Computed work function and density of states near the Fermi level for films with (100) faces

The table below lists the work function and density of states near the Fermi level of 6 films with (100) faces. I calculated all values with rVV10 in VASP. I did not relax the structures again, as this had been done beforehand with PBE.

```
crystal,crystal structure,film,work function (eV),DOS within 0.2 eV of the Fermi level (states/eV per atom)
LaMnSi(100),P4/nmm,8.0 Å,3.18,1.11
Mn2FeGe(100),Ama2,8.3 Å,4.80,1.03
VCo2NiSi2(100),Pmn2_1,3.6 Å,4.76,0.88
ScZr3Si4(100),Imm2,9.5 Å,4.17,0.72
TiSi(100),Pnma,9.8 Å,3.25,0.61
HfSi(100),Pnma,13.8 Å,3.24,0.53
```

The work function is largest for Mn2FeGe(100), with 4.80 eV, and smallest for LaMnSi(100), with 3.18 eV. In this table I find no clear relation between the density of states near the Fermi level and the work function.